For 12 crystals of space group Immm that contain silicon, we worked out the density and volume per atom. The method was PBE, and the program was VASP. The table shows the values. The column with the mean atomic mass needs no calculation. The formula is enough to find it.

| crystal | mean atomic mass (u) | density (g/cm³) | volume per atom (Å³) |
|---|---|---|---|
| Si6As | 34.8 | 3.1 | 18.9 |
| K2SiB2 | 25.6 | 1.5 | 29.2 |
| Yb2Be2SiS2 | 65.2 | 4.7 | 23.0 |
| Si3Sb2Te | 75.9 | 3.4 | 37.3 |
| IrSi2Ge2 | 78.7 | 7.9 | 16.6 |
| SiC2 | 17.4 | 2.3 | 12.3 |
| Nd3Si2I | 102.6 | 4.9 | 34.8 |
| SiO2 | 20.0 | 3.6 | 9.2 |
| Si5Ge | 35.5 | 3.7 | 15.8 |
| Si2N | 23.4 | 2.1 | 18.7 |
| Si4N | 25.3 | 2.4 | 17.3 |
| Be2Si | 15.4 | 2.1 | 12.3 |

In most cases, a higher mean atomic mass goes with a larger volume per atom. There may be exceptions. The trend does not hold for IrSi2Ge2 and K2SiB2. IrSi2Ge2 has a mean atomic mass of 78.7 u and K2SiB2 one of 25.6 u. Still, the volume per atom of IrSi2Ge2 is smaller: 16.6 Å³ against 29.2 Å³. Si3Sb2Te has the largest volume per atom in the table, at 37.3 Å³. SiO2 has the smallest volume per atom, at 9.2 Å³.

Densities from PBE are usually slightly too low. This is because its volumes are slightly larger than measured.